**Calculated formation energy and density of crystals of space group P-3m1 that contain nitrogen**

For 8 crystals of space group P-3m1 that contain nitrogen, the formation energy and density listed here come from calculations with PBEsol, carried out in VASP 6.6.1. Unlike the other columns, the mean atomic mass needs no calculation of this kind, since it comes straight from the formula.

```
crystal	formation energy (eV/atom)	mean atomic mass (u)	density (g/cm³)
HfW2CN2	-0.589	97.70	15.451
Zr7WN8	-1.416	58.40	8.137
YIn2N3	-0.547	60.09	7.603
Nb2N3	-1.013	45.57	7.380
ZrCrN2	-0.993	42.81	6.833
TiVCrN3	-1.227	32.14	6.116
Li2SnN2	-0.386	32.12	5.326
Ti4CN3	-1.620	30.69	5.301
```

As a rule, crystals with a higher density here also have a higher mean atomic mass, though the pattern is not without exceptions. Not every crystal follows suit. Although Zr7WN8 exceeds YIn2N3 in density, with 8.137 g/cm³ against 7.603 g/cm³, its mean atomic mass of 58.40 u is lower than that of YIn2N3, which is 60.09 u. The lower density of YIn2N3 despite its heavier atoms follows from how much space they fill. Each atom takes up 13.125 Å³ on average, whereas in Zr7WN8 it is 11.919 Å³, and this difference decides the comparison. Ti4CN3 has the lowest density in the table (5.301 g/cm³), and HfW2CN2 the highest (15.451 g/cm³).